## Computed band gap, electron affinity and ionisation energy of films with (001) faces

For 7 films with (001) faces, the table reports band gap, electron affinity and ionisation energy. All entries come from PBE calculations run in VASP.

```
crystal,crystal structure,film,band gap (eV),electron affinity (eV),ionisation energy (eV)
Na2InCuP2(001),–,"7 Å, Na at the surface",0.16,2.111,2.3
HfNF(001),P-1,5.3 Å,2.18,2.922,5.1
PbS(001),rock salt,8.8 Å,0.99,3.496,4.5
HfO2(001),Pbca,10.2 Å,3.66,3.595,7.3
Si(001),diamond,"9.6 Å, H-capped",1.32,3.788,5.1
Sn(001),diamond,"8.3 Å, H-capped",0.75,4.283,5.0
TiO2(001),I4_1/amd,12.1 Å,1.40,4.809,6.2
```

Band gap and ionisation energy tend to rise together here: where the band gap is larger, the ionisation energy is usually higher too. Consider HfNF(001) and TiO2(001). Although the band gap of HfNF(001) is larger (2.18 eV against 1.40 eV), its ionisation energy is lower: 5.1 eV against 6.2 eV. At 3.66 eV, the band gap of HfO2(001) is the largest listed. Na2InCuP2(001) sits at the other end with 0.16 eV.